We calculated the Drude plasma energy and c-axis product of resistivity and mean free path of 10 crystals of space group I4/mmm. The method was PBEsol. The calculations ran in the unnamed code. The mean atomic mass was not calculated. It is taken from the formula.

```
crystal   Drude plasma energy (eV)  c-axis product of resistivity and mean free path (×10⁻¹⁶ Ω m²)  mean atomic mass (u)
LuNi2B2C                       4.7                                                            10.0                    54
Ti2AlPt                        5.4                                                            12.7                    79
TaNbAl2                        5.5                                                             8.4                    82
Rb                             3.8                                                            24.8                    85
Cu3Pt                          6.4                                                             8.1                    96
Cu3Au                          8.0                                                             7.4                    97
Zr3Sn                          4.0                                                            14.9                    98
BaRh2As2                       4.1                                                            14.5                    99
TaGe3                          6.7                                                             5.8                   100
Ru2W                           7.6                                                             5.9                   129
```

Crystals with a higher Drude plasma energy mostly have a smaller c-axis product of resistivity and mean free path. An exception is Cu3Au. Its Drude plasma energy of 8.0 eV is higher than the 6.7 eV of TaGe3. Its c-axis product of resistivity and mean free path of 7.4 ×10⁻¹⁶ Ω m² is larger than the 5.8 ×10⁻¹⁶ Ω m² of TaGe3.